For 18 point defects in crystals that contain phosphorus, the defect formation energy and maximum gap near the Fermi level were calculated with PBEsol using GPAW, and the results are collected in the table below.

```
crystal	crystal structure	defect	defect formation energy (eV)	max. gap near the Fermi level (eV)
AlP	wurtzite	F interstitial, cell of 37 atoms	-2.06	1.8
B2PN	P3m1	N-on-P antisite, cell of 36 atoms	-1.89	0.6
Al3InP4	P-43m	Li interstitial, cell of 33 atoms	0.34	1.6
Al3In3AsP5	P3m1	In-on-Al antisite (site 3 of 3), cell of 36 atoms	0.51	0.8
Na3AlP2	Ibam	Na interstitial, cell of 25 atoms	1.00	1.3
Al4SbAs2P	Pmm2	Sb-on-P antisite, cell of 32 atoms	1.10	0.6
AgP2	P2_1/c	H interstitial, cell of 25 atoms	1.23	0.2
AlInSbP	Pmm2	Sb vacancy, cell of 31 atoms	1.92	0.4
Al3As2P	I-4m2	As-on-Al antisite (next to 4 As), cell of 54 atoms	2.29	0.2
InPS4	I-4	In-on-P antisite, cell of 30 atoms	2.34	1.8
FePI	Pmn2_1	Fe-on-P antisite, cell of 24 atoms	2.70	0.3
In4AsP3	Amm2	In vacancy (next to 1 As and 3 P), cell of 31 atoms	3.92	0.3
B3SbAsP	P3m1	As vacancy, cell of 23 atoms	4.03	0.6
Al5As3P2	Cm	P vacancy (site 1 of 2), cell of 29 atoms	4.10	0.7
B6P	R-3m	P-on-B antisite (next to 5 B and 1 P), cell of 28 atoms	4.65	1.4
Ca3P2O8	R-3m	O vacancy (2-fold site), cell of 51 atoms	4.66	4.1
MnP2O6	P-31m	P vacancy, cell of 26 atoms	7.74	0.5
MoPO5	P4/n	Mo vacancy, cell of 27 atoms	9.73	0.9
```

Within this set, knowing the defect formation energy of a crystal says little about its maximum gap near the Fermi level. Splitting the table, the 3 entries that contain oxygen average 1.8 eV in maximum gap near the Fermi level, compared with 0.8 eV for the others.